# Table of effective electron mass and band gap for crystals that contain boron

Values of effective electron mass and band gap are given for 8 crystals that contain boron. They were obtained from rev-vdW-DF2 calculations run in CP2K 2026.2. All calculations use structures previously relaxed with PBE. Mean atomic masses are derived from the formulas, not from the calculations.

```
crystal,structure,mean atomic mass (u),electron mass (mₑ),band gap (eV)
ScBN2,Pna2_1,20.95,0.99,1.781
ScAl3Ga2B2N8,Cm,24.94,0.77,3.130
ScAlGaBN4,Aem2,26.06,1.11,2.793
Sc3AlGa2B2N8,C2,27.19,2.87,2.397
AlGa2BN4,Cm,29.16,0.29,2.643
Y2AlBN4,Cm,33.95,0.35,1.758
InBN2,P3m1,38.41,0.16,0.770
AlIn2BN4,Cm,40.43,0.15,0.575
```

The table shows a broad inverse relation between mean atomic mass and effective electron mass: a higher mean atomic mass usually accompanies a smaller effective electron mass. An exception is Sc3AlGa2B2N8: its mean atomic mass is higher than that of ScBN2 (27.19 u against 20.95 u), yet its effective electron mass is larger (2.87 mₑ against 0.99 mₑ). The 4 crystals that contain scandium have a mean effective electron mass of 1.44 mₑ, the remaining ones 0.24 mₑ. Sc3AlGa2B2N8 has the largest effective electron mass in the table, 2.87 mₑ. The smallest is that of AlIn2BN4, 0.15 mₑ.